# Table of density and volume per atom for crystals of space group Imm2

The table contains 11 crystals of space group Imm2 together with their density and volume per atom, which were calculated with PBEsol in VASP. No calculation was needed for the mean atomic mass, as it was obtained from the formula of each crystal.

```
crystal      density (g/cm³)  mean atomic mass (u)  volume per atom (Å³)
ZnHg2Te2S              7.190                   126                  29.0
NbSbAs2I2              5.698                   103                  30.0
VNiAg                  9.153                    73                  13.2
Nb2SiS                 6.470                    61                  15.8
Si4GePb                4.683                    65                  23.2
Si4SnC                 3.678                    41                  18.3
Zn3CdO4                6.259                    47                  12.4
Sn2Pb3Te3S2            7.359                   131                  29.5
Cd2SnTeSe2             6.930                   105                  25.1
Ga2Te3                 5.665                   104                  30.6
Hg7Se6S                7.951                   136                  28.5
```

Ga2Te3 came out with the largest volume per atom, 30.6 Å³, and Zn3CdO4 with the smallest volume per atom, 12.4 Å³. I found that a higher mean atomic mass usually went together with a larger volume per atom. An exception to this was Hg7Se6S: its mean atomic mass (136 u) was higher than that of Ga2Te3 (104 u), but its volume per atom (28.5 Å³) was smaller than that of Ga2Te3 (30.6 Å³).